Calculated density of states near the Fermi level and Fermi velocity for crystals of space group R-3m

The table covers 6 crystals of space group R-3m. Its columns give the density of states near the Fermi level and Fermi velocity, computed with PBE in FLEUR. The calculations used structures already relaxed with a different method, PBEsol. Unlike the other values, the mean atomic mass is simply worked out from the formula.

| crystal | DOS within 0.2 eV of the Fermi level (states/eV per atom) | mean Fermi velocity (×10⁵ m/s) | mean atomic mass (u) |
|---|---|---|---|
| YZr2 | 1.4 | 2.774 | 90.5 |
| CuW | 0.6 | 5.834 | 123.7 |
| Al2AsP | 0.3 | 7.143 | 40.0 |
| Ag2Sb | 0.3 | 11.141 | 112.5 |
| In2PN | 0.3 | 6.800 | 68.7 |
| B2PN | 0.2 | 10.056 | 16.7 |

Ag2Sb has the highest Fermi velocity in the table, at 11.141 ×10⁵ m/s. YZr2 has the lowest Fermi velocity, at 2.774 ×10⁵ m/s. Here Fermi velocity and density of states near the Fermi level mostly move in opposite directions. A higher Fermi velocity usually comes with a lower density of states near the Fermi level. Compare Ag2Sb and B2PN. Ag2Sb has the higher Fermi velocity, 11.141 ×10⁵ m/s against 10.056 ×10⁵ m/s. But its density of states near the Fermi level, 0.3 states/eV per atom, is higher than the 0.2 states/eV per atom of B2PN.